This table collects our PET-MAD-S 1.6 results for the density, formation energy and mean nearest-neighbour distance of 12 crystals that contain titanium. We run all calculations in UPET.

<table>
<tr><th>crystal</th><th>structure</th><th>density (g/cm³)</th><th>formation energy (eV/atom)</th><th>mean nearest-neighbour distance (Å)</th></tr>
<tr><td>CsTiCuN2</td><td>P-4m2</td><td>5.07</td><td>-0.67</td><td>2.23</td></tr>
<tr><td>Ti3VAl2N2</td><td>P3m1</td><td>4.51</td><td>-1.20</td><td>2.23</td></tr>
<tr><td>TiVAl2</td><td>P4/mmm</td><td>4.16</td><td>-0.35</td><td>2.75</td></tr>
<tr><td>Ti2CS</td><td>P6_3/mmc</td><td>4.65</td><td>-1.47</td><td>2.25</td></tr>
<tr><td>Ti2AlCu</td><td>P2_1/m</td><td>5.09</td><td>-0.20</td><td>2.62</td></tr>
<tr><td>NaTiCuN2</td><td>P-4m2</td><td>3.82</td><td>-0.68</td><td>2.12</td></tr>
<tr><td>Ti2WSi6</td><td>C2/m</td><td>6.02</td><td>-0.34</td><td>2.61</td></tr>
<tr><td>TiCu4GeS6</td><td>Cm</td><td>4.27</td><td>-0.67</td><td>2.26</td></tr>
<tr><td>Zr2Ti2NbN5</td><td>C2/m</td><td>6.74</td><td>-1.79</td><td>2.15</td></tr>
<tr><td>TiTa5C6</td><td>Cmmm</td><td>12.94</td><td>-0.81</td><td>2.20</td></tr>
<tr><td>ZrTiSi4</td><td>P2_1/m</td><td>4.51</td><td>-0.59</td><td>2.52</td></tr>
<tr><td>HfTi3</td><td>Imm2</td><td>7.10</td><td>0.04</td><td>2.93</td></tr>
</table>

The mean nearest-neighbour distance tends to rise with the formation energy: where the formation energy is higher, the mean nearest-neighbour distance is mostly larger too. The tendency does not hold for NaTiCuN2 and Ti2CS. Although NaTiCuN2 has the higher formation energy of the two, -0.68 eV/atom against -1.47 eV/atom, its mean nearest-neighbour distance of 2.12 Å is smaller than the 2.25 Å of Ti2CS. Among the crystals that contain nitrogen, 4 in all, the mean formation energy is -1.08 eV/atom. For the rest it is -0.55 eV/atom.